# Crystals that contain tin compared by minimum direct gaps

Below you'll find minimum direct gaps for 9 crystals that contain tin. These are calculated values (PBEsol, run in VASP 6.6.1). For the geometries, I used structures that had already been relaxed with PBE, a different method. Mean atomic mass is just worked out from the formula, so it isn't a computed result like the other columns.

| crystal | structure | mean atomic mass (u) | minimum direct gap (eV) |
|---|---|---|---|
| BaSnF6 | R-3 | 46 | 5.62 |
| WSnO5 | Pm | 55 | 1.08 |
| Li2SnO3 | C2/c | 30 | 2.52 |
| Ba3ZrHfSnO9 | Amm2 | 63 | 3.76 |
| Ba2ZrSnO6 | P4/mmm | 58 | 2.28 |
| MgSn7O8 | R3m | 61 | 0.43 |
| ZrHfSnO6 | P3m1 | 54 | 2.96 |
| Ti2Sn3O10 | Cmm2 | 41 | 1.69 |
| Mg2GeSnO6 | R3 | 34 | 3.03 |

There's no clear trend linking the minimum direct gap to the mean atomic mass among these crystals. For the 3 crystals that contain barium, the mean minimum direct gap is 3.89 eV. For all the others it is 1.95 eV.